### Values of minimum direct gap and effective electron mass in crystals of space group I4/mmm

Using GPAW 26.7.0 and WC, we obtained the minimum direct gap and effective electron mass of 7 crystals of space group I4/mmm, listed in the table that follows. The geometries used throughout were relaxed beforehand with r2SCAN, a different method from the one used for the properties.

| crystal | minimum direct gap (eV) | electron mass (mₑ) |
|---|---|---|
| Cd4CCl4 | 0.915 | 0.118 |
| Sr2ZnAs2 | 0.624 | 0.167 |
| Sr2ZnN2 | 0.751 | 0.314 |
| Tl2CdCl4 | 2.818 | 0.393 |
| Sr2ZnP2 | 0.912 | 0.455 |
| K2CdCl4 | 3.462 | 0.508 |
| Cs2CdCl4 | 3.461 | 0.510 |

The minimum direct gap is largest for K2CdCl4 (3.462 eV) and smallest for Sr2ZnAs2 (0.624 eV). Broadly, where the effective electron mass is larger, the minimum direct gap is larger too. One exception is given by Sr2ZnN2 and Cd4CCl4: the effective electron mass is larger for Sr2ZnN2 (0.314 mₑ) than for Cd4CCl4 (0.118 mₑ), while the minimum direct gap is smaller for Sr2ZnN2 (0.751 eV) than for Cd4CCl4 (0.915 eV).